We used Quantum ESPRESSO 7.5 with PBE to calculate the Young's modulus, longitudinal speed of sound, Poisson's ratio and transverse speed of sound of 12 crystals that contain aluminium. The table shows what came out.

| crystal | structure | Young's modulus (GPa) | longitudinal speed of sound (km/s) | Poisson's ratio | transverse speed of sound (km/s) |
|---|---|---|---|---|---|
| LaScAlBiO6 | R3 | 136 | 5.49 | 0.317 | 2.846 |
| AlInO3 | Cc | 103 | 5.85 | 0.303 | 3.110 |
| AlIn3N4 | P-43m | 167 | 6.02 | 0.295 | 3.249 |
| LaSc2AlN4 | P2/m | 224 | 7.43 | 0.266 | 4.196 |
| AlGaInP3 | Imm2 | 104 | 5.85 | 0.259 | 3.334 |
| Al4AsP3 | Amm2 | 114 | 7.22 | 0.258 | 4.124 |
| Al4Ga2SbAs4P | C222 | 97 | 5.36 | 0.247 | 3.109 |
| AlInCdTe4 | I-4 | 35 | 2.84 | 0.244 | 1.655 |
| Al2O3 | R-3c | 364 | 10.54 | 0.241 | 6.157 |
| AlB2PN2 | P3m1 | 316 | 10.95 | 0.241 | 6.396 |
| LaAlO3 | cubic perovskite | 316 | 7.56 | 0.228 | 4.485 |
| NaAlO2 | R-3m | 228 | 8.65 | 0.222 | 5.172 |

Crystals with a higher longitudinal speed of sound mostly also have a higher Young's modulus. This does not hold for AlInO3 and LaScAlBiO6, though: the longitudinal speed of sound of AlInO3 is higher (5.85 km/s compared with 5.49 km/s), yet its Young's modulus is lower than that of LaScAlBiO6 (103 GPa compared with 136 GPa).